### The density of states near the Fermi level and mean nearest-neighbour distance of films with (100) faces

The following table gathers calculated density of states near the Fermi level and mean nearest-neighbour distance for 13 films with (100) faces. The calculations were performed in GPAW 26.7.0 at the LDA level.

```
crystal         crystal structure                     film  DOS within 0.2 eV of the Fermi level (states/eV per atom)  mean nearest-neighbour distance (Å)
VO2(100)                 P4_2/mnm                    6.8 Å                                                       0.85                                1.787
MnP(100)                        –    8 Å, P at the surface                                                       1.01                                2.220
NiAs2(100)                   Pnnm                   11.7 Å                                                       0.31                                2.273
Nb2AsP(100)                  Imm2                    5.0 Å                                                       0.80                                2.454
CaZnBeGe2(100)             P4/nmm                    8.1 Å                                                       0.26                                2.475
Al4CuPt(100)                 I422                   12.1 Å                                                       0.40                                2.489
MnGaSn(100)                P4/nmm                    6.1 Å                                                       0.77                                2.521
WMo(100)                     Cmmm                    6.3 Å                                                       1.25                                2.571
Ta2NbAl9(100)                C2/m                   13.6 Å                                                       0.42                                2.655
ZrHfAs4(100)               Pmn2_1                    5.5 Å                                                       0.44                                2.660
Hf2Ta3(100)                  C2/m                   20.7 Å                                                       1.26                                2.770
CdGeTe2(100)                    –  12 Å, Cd at the surface                                                       0.34                                2.854
InAu3(100)                   Pmmn                    9.4 Å                                                       0.40                                2.883
```

No crystal in the table exceeds InAu3(100) in mean nearest-neighbour distance (2.883 Å), and none falls below VO2(100) (1.787 Å). One looks in vain here for a systematic link between the density of states near the Fermi level and the mean nearest-neighbour distance.